The table below lists mean nearest-neighbour distance and density of states near the Fermi level for 16 films that contain sulfur, all calculated with PBE in VASP.

| crystal | crystal structure | film | mean nearest-neighbour distance (Å) | DOS within 0.2 eV of the Fermi level (states/eV per atom) |
|---|---|---|---|---|
| YS(001) | rock salt | 13.8 Å | 2.72 | 0.41 |
| Mn3Zn3Te4S2(10-10) | – | 11 Å, S at the surface | 2.56 | 0.48 |
| HfReTe2S2(110) | Imm2 | 15.8 Å | 2.53 | 0.35 |
| TeS(010) | – | 9 Å, S at the surface | 2.52 | 0.68 |
| TeS3(111) | Im-3m | 8.0 Å | 2.47 | 0.67 |
| NiSbS(001) | P2_13 | 8.9 Å | 2.37 | 0.47 |
| KNiS2(001) | C2/c | 7.6 Å | 2.36 | 0.87 |
| CoAuAs2S2(100) | P2_1 | 5.9 Å | 2.31 | 0.62 |
| CuAgS2(010) | P2_1/c | 4.7 Å | 2.30 | 0.98 |
| ZnCuS4(001) | P2_1/c | 8.9 Å | 2.19 | 0.42 |
| CuS2(001) | Pa-3 | 11.6 Å | 2.17 | 0.48 |
| NiS2(001) | Pnma | 5.5 Å | 2.16 | 0.64 |
| TiMoCS(11-20) | P-6m2 | 6.4 Å | 2.13 | 0.61 |
| Hf3W3S2O10(010) | – | 10 Å, S at the surface | 2.06 | 0.60 |
| Ta2S2O3(010) | – | 13 Å, S at the surface | 2.06 | 0.54 |
| V2SO3(100) | – | 9 Å, S at the surface | 1.92 | 0.38 |

Of the crystals listed, CuAgS2(010) has the highest density of states near the Fermi level, 0.98 states/eV per atom, and HfReTe2S2(110) the lowest, 0.35 states/eV per atom. Across these crystals, mean nearest-neighbour distances and densities of states near the Fermi level vary without evident connection.